The values in the table are not measured but calculated: mean nearest-neighbour distance and formation energy for 10 crystals that contain sulfur, obtained with PBE in the unnamed code.

| crystal | structure | mean nearest-neighbour distance (Å) | formation energy (eV/atom) |
|---|---|---|---|
| ZrAsPS6 | Pm | 2.1547 | -0.572 |
| RhBiSO2 | P4mm | 2.1604 | -0.618 |
| Nb2S5 | C2/m | 2.3029 | -0.664 |
| Mg3HgSeS3 | P3m1 | 2.5005 | -1.057 |
| MgHgS2 | Cm | 2.5077 | -0.785 |
| SnS2 | Pbcn | 2.5546 | -0.208 |
| Hf2Sn2TeSe2S5 | P1 | 2.5821 | -0.818 |
| ZrHf3Si4S4 | I4mm | 2.6031 | -1.156 |
| CdHg5Se3S3 | Pm | 2.6227 | -0.253 |
| Pb6Te2SeS3 | P2/m | 3.0742 | -0.471 |

Comparing the mean nearest-neighbour distance and the formation energy column, we find no clear trend between them. Whether all of these crystals can be made is not something such calculations reveal. Some have only been studied on paper.